Each of the 8 films with (010) faces below appears with its band gap, surface energy and mean nearest-neighbour distance. The values come from calculations with r2SCAN in VASP.

<table>
<tr><th>crystal</th><th>crystal structure</th><th>film</th><th>band gap (eV)</th><th>surface energy (J/m²)</th><th>mean nearest-neighbour distance (Å)</th></tr>
<tr><td>W3Mo2(010)</td><td>Fmmm</td><td>4.5 Å</td><td>0.00</td><td>3.1</td><td>2.59</td></tr>
<tr><td>HfPtSi(010)</td><td>Pnma</td><td>3.9 Å</td><td>0.00</td><td>2.2</td><td>2.54</td></tr>
<tr><td>YAl3Ni(010)</td><td>Pnma</td><td>6.0 Å</td><td>0.00</td><td>1.6</td><td>2.51</td></tr>
<tr><td>TiGe2(010)</td><td>Fddd</td><td>4.3 Å</td><td>0.00</td><td>1.4</td><td>2.62</td></tr>
<tr><td>Sr2PdO3(010)</td><td>Immm</td><td>6.0 Å</td><td>0.00</td><td>1.3</td><td>2.19</td></tr>
<tr><td>SnSiO4(010)</td><td>P2_12_12</td><td>9.8 Å</td><td>2.49</td><td>1.1</td><td>1.76</td></tr>
<tr><td>Al2In3As3P2(010)</td><td>Cm</td><td>4.1 Å</td><td>2.14</td><td>0.6</td><td>2.40</td></tr>
<tr><td>NaNO2(010)</td><td>Imm2</td><td>8.1 Å</td><td>2.14</td><td>0.5</td><td>1.54</td></tr>
</table>

- NaNO2(010) has the lowest surface energy of the set and W3Mo2(010) the highest, with 0.5 J/m² and 3.1 J/m².
- A larger mean nearest-neighbour distance usually goes with a higher surface energy, although the trend is not strict.
- One exception involves TiGe2(010) and HfPtSi(010). Although TiGe2(010) has the larger mean nearest-neighbour distance, with 2.62 Å against 2.54 Å, its surface energy of 1.4 J/m² is lower than that of HfPtSi(010), 2.2 J/m².